Ran 14 crystals that contain carbon in CP2K with LDA. The table lists the resulting maximum zone-centre phonon frequencies without LO shift. Not computed: mean atomic mass. It is fixed by the formula.

| crystal | structure | max. phonon at Γ, no LO shift (cm⁻¹) | mean atomic mass (u) |
|---|---|---|---|
| CO2 | P4_12_12 | 1281 | 14.67 |
| SiC | P3m1 | 945 | 20.05 |
| SiC | Pmma | 1102 | 20.05 |
| Al2CO | P-6m2 | 775 | 20.49 |
| Si2SnCO8 | P-4m2 | 1249 | 26.24 |
| Si3GeC2 | I-4m2 | 745 | 30.15 |
| Ca2C | antifluorite | 241 | 30.72 |
| GeC | P6_3/mmc | 876 | 42.32 |
| Cu2C | antifluorite | 369 | 46.37 |
| ZrC | rock salt | 452 | 51.62 |
| Ti3CdC | Pm-3m | 689 | 53.60 |
| MoC | WC type | 625 | 53.98 |
| Si2Ge2SnC | P3m1 | 738 | 55.36 |
| CdNi3C | Pm-3m | 569 | 60.10 |

Maximum zone-centre phonon frequency without LO shift and mean atomic mass tend to move in opposite directions here. There are exceptions. Si2Ge2SnC and Ca2C go against this. Maximum zone-centre phonon frequency without LO shift: 738 cm⁻¹ for Si2Ge2SnC, 241 cm⁻¹ for Ca2C. Mean atomic mass: 55.36 u for Si2Ge2SnC, 30.72 u for Ca2C. So Si2Ge2SnC has the higher maximum zone-centre phonon frequency without LO shift but the higher mean atomic mass.